The table holds calculated density, mean nearest-neighbour distance and lattice parameter c of 6 crystals of space group P-62m. Method: r2SCAN+D3(BJ). Program: GPAW.

| crystal | density (g/cm³) | mean nearest-neighbour distance (Å) | c (Å) |
|---|---|---|---|
| AlB5N6 | 2.4 | 1.482 | 6.4146 |
| InB5N6 | 3.5 | 1.512 | 6.3887 |
| ScB5N6 | 2.7 | 1.502 | 6.1377 |
| BaI2 | 5.1 | 3.563 | 5.1759 |
| BaBr2 | 4.9 | 3.313 | 4.8527 |
| BaCl2 | 4.0 | 3.145 | 4.6239 |

BaI2 has the highest density in the table, 5.1 g/cm³. The lowest density belongs to AlB5N6, with 2.4 g/cm³. Sorting by density and sorting by mean nearest-neighbour distance give exactly the same list.